This memo covers 7 point defects in crystals that contain antimony. For each one the table gives the gap between filled and empty levels and maximum atomic spin moment, calculated with PBE0 in VASP. All structures used here had already been relaxed with PBE.

| crystal | crystal structure | defect | gap between filled and empty levels (eV) | max. spin moment of an atom (μB) |
|---|---|---|---|---|
| CsSb2S4 | P-1 | Cs vacancy, cell of 27 atoms | 2.02 | 0.30 |
| Li3Sb | Fm-3m | Sb vacancy, cell of 31 atoms | 0.02 | 0.02 |
| AlGaSbAs | R3m | As-on-Ga antisite, +0.8% biaxial strain in the (0001) plane, cell of 28 atoms | 1.08 | 0.00 |
| In2SbP | P3m1 | P-on-In antisite (next to 1 P and 3 Sb), cell of 36 atoms | 0.42 | 0.10 |
| SrLiSbS3 | P2_1/c | Ni-doped, cell of 24 atoms | 2.33 | 0.93 |
| Al2SbP | P-4m2 | Al-on-Sb antisite, cell of 32 atoms | 1.22 | 0.15 |
| ZnSb2O4 | P4_2/mbc | Mn-doped, cell of 28 atoms | 3.16 | 4.55 |

No crystal in the table exceeds Mn-doped ZnSb2O4 in maximum atomic spin moment (4.55 μB), and none falls below the As-on-Ga antisite in AlGaSbAs (0.00 μB). In general, a larger maximum atomic spin moment goes with a larger gap between filled and empty levels in this set, with some exceptions. An example against the trend: the Sb vacancy in Li3Sb has a larger maximum atomic spin moment than the As-on-Ga antisite in AlGaSbAs, 0.02 μB compared with 0.00 μB, and still a smaller gap between filled and empty levels, 0.02 eV compared with 1.08 eV.